# Calculated mean nearest-neighbour distance, band gap and density of crystals that contain gallium

GPAW calculations with PBE gave the mean nearest-neighbour distance, band gap and density of the 7 crystals that contain gallium tabulated below. The formula, not the calculation, gives the mean atomic mass.

| crystal | mean atomic mass (u) | mean nearest-neighbour distance (Å) | band gap (eV) | density (g/cm³) |
|---|---|---|---|---|
| AlGa3P2N2 (Cmm2) | 40.8 | 2.1034 | 0.000 | 4.223 |
| GaInSbAs (Pm) | 95.3 | 2.6194 | 0.000 | 5.315 |
| LuGaGe (Imma) | 105.8 | 2.8358 | 0.000 | 8.876 |
| LiGaSe2 (Ama2) | 58.7 | 2.4213 | 0.378 | 4.036 |
| Al2GaSb2As (Pm) | 73.7 | 2.5799 | 0.418 | 4.401 |
| CaGaGeH (P3m1) | 45.9 | 2.1252 | 0.453 | 4.217 |
| ZnGa2S4 (Ama2) | 47.6 | 2.3089 | 1.400 | 3.614 |

A higher density tends to go with a smaller band gap. The tendency fails for Al2GaSb2As compared with AlGa3P2N2: density 4.401 g/cm³ against 4.223 g/cm³, yet band gap 0.418 eV against 0.000 eV, so its band gap is larger despite its higher density. Densities from PBE are usually slightly too low, since its volumes are usually slightly larger than measured.